For 14 point defects in crystals that contain germanium, the distance to the site's neighbours and change in volume per atom given here were computed with MACE-MPA-0, using MACE 0.3.16.

```
crystal      crystal structure                      defect  mean distance to neighbours (Å)  change in volume (%)
SiGe2Sn                   P3m1   B-doped, cell of 36 atoms                           2.2196                 −1.72
Ta3SiGe5                    C2  Zr-doped, cell of 27 atoms                           2.8132                  1.16
Si4GeSn                   P3m1  Al-doped, cell of 24 atoms                           2.4757                  1.16
ZnGeO3                     R-3                      25% Cr                           1.9749                  0.32
SiGeO4                  Pmn2_1                     12.5% N                           1.8614                  1.32
BeCdGe2As4                 I-4  Bi-doped, cell of 40 atoms                           2.7889                  0.96
Ge3N4                     P31c   S-doped, cell of 28 atoms                           2.2731                  3.05
Ni4Pd3SiGe4               I4mm  Zn-doped, cell of 24 atoms                           2.6429                  0.80
Si5Ge                       Cm                      25% Sb                           2.5912                  1.56
SiGe               zinc blende                    12.5% Ga                           2.4317                  1.07
Si2Ge                     P3m1  In-doped, cell of 24 atoms                           2.5438                  2.42
Si3Ge3N8                   P-6                     12.5% O                           1.9489                  2.59
SiGe4Sn                   P3m1  Ga-doped, cell of 24 atoms                           2.4891                  0.66
Ge2Sn                     P3m1  As-doped, cell of 24 atoms                           2.6329                  0.56
```

The change in volume per atom and the distance to the site's neighbours show no clear relation in this table. No crystal here exceeds S-doped Ge3N4 in change in volume per atom, and none falls below B-doped SiGe2Sn, whose value of −1.72 % compares with 3.05 % for S-doped Ge3N4. A mean change in volume per atom of 0.17 % is found for the 4 crystals that contain tin, compared with 1.52 % for all other entries.